# Calculated minimum direct gap and mean nearest-neighbour distance of crystals that contain lithium

The table below lists the minimum direct gap and mean nearest-neighbour distance of 12 crystals that contain lithium, calculated with LAK in VASP 6.6.1. Unlike the other columns, the mean atomic mass is taken from the formula rather than calculated.

| crystal | mean atomic mass (u) | minimum direct gap (eV) | mean nearest-neighbour distance (Å) |
|---|---|---|---|
| LiInSe2 (R-3m) | 69.93 | 1.8 | 2.8135 |
| Li2IBr (P4/mmm) | 55.17 | 5.4 | 2.9024 |
| LiInS2 (R-3m) | 46.47 | 2.7 | 2.6714 |
| NaLi2Sb (Heusler) | 39.66 | 2.6 | 2.9585 |
| LiInO2 (R-3m) | 38.44 | 3.3 | 2.2227 |
| Li2GeTeO6 (R3) | 31.01 | 2.9 | 1.9120 |
| Li2ScRhO4 (P-3m1) | 28.22 | 1.9 | 1.8512 |
| Li8HfO6 (R-3) | 22.00 | 6.5 | 1.9335 |
| LiSrH3 (cubic perovskite) | 19.52 | 3.6 | 2.0667 |
| LiAlO2 (R-3m) | 16.48 | 8.0 | 1.9610 |
| LiF (rock salt) | 12.97 | 10.3 | 1.9955 |
| Li2O (antifluorite) | 9.96 | 6.8 | 1.9661 |

- The largest minimum direct gap in the table belongs to LiF (10.3 eV), the smallest to LiInSe2 (1.8 eV).
- Minimum direct gap and mean atomic mass tend to move in opposite directions here, with some exceptions.
- Compare Li2IBr with Li2ScRhO4. The minimum direct gap of Li2IBr is larger (5.4 eV against 1.9 eV), yet its mean atomic mass (55.17 u) is higher than that of Li2ScRhO4 (28.22 u).
- Each step in LiInO2 3.3 eV, LiInS2 2.7 eV, LiInSe2 1.8 eV swaps one element for a heavier member of the same group, and each step lowers the minimum direct gap.
- Of the crystals in the table, 3 contain indium. Their mean minimum direct gap is 2.6 eV, compared with 5.3 eV for the remainder.